### Formation energy and volume per atom of crystals that contain titanium

We calculate the formation energy and volume per atom of 11 crystals that contain titanium with MACE-MPA-0 in MACE and collect the values in the table below. We obtain the mean atomic mass from the formula, not from the calculations.

\begin{tabular}{lrrr}
\hline
crystal & formation energy (eV/atom) & mean atomic mass (u) & volume per atom (Å³) \\
\hline
Ti2Mo3 (C2/m) & -0.09 & 77 & 15.848 \\
Hf2TiTaSi4 (Pmm2) & -0.40 & 87 & 16.526 \\
Ti3Ni3Si2B (P-62m) & -0.46 & 43 & 12.316 \\
TiH2 (fluorite) & -0.57 & 17 & 7.091 \\
HfTiC (Cmmm) & -0.66 & 79 & 14.638 \\
TiOsP (P-62m) & -0.86 & 90 & 13.872 \\
BaTiS3 (cubic perovskite) & -1.61 & 56 & 22.415 \\
CdTiO3 (R3c) & -2.38 & 42 & 11.755 \\
Sr2ZrTi2SnPb2O12 (I4mm) & -2.67 & 54 & 13.564 \\
Ba2CeTiO6 (P4/mmm) & -3.21 & 56 & 15.354 \\
Sr4ZrHfTi2O12 (I4/mmm) & -3.35 & 45 & 13.352 \\
\hline
\end{tabular}

The table shows a tendency for the volume per atom to increase with the mean atomic mass. TiOsP breaks the pattern relative to BaTiS3. Its mean atomic mass is higher (90 u against 56 u), and still its volume per atom is smaller (13.872 Å³ against 22.415 Å³). The volume per atom ranges from 7.091 Å³ for TiH2 to 22.415 Å³ for BaTiS3.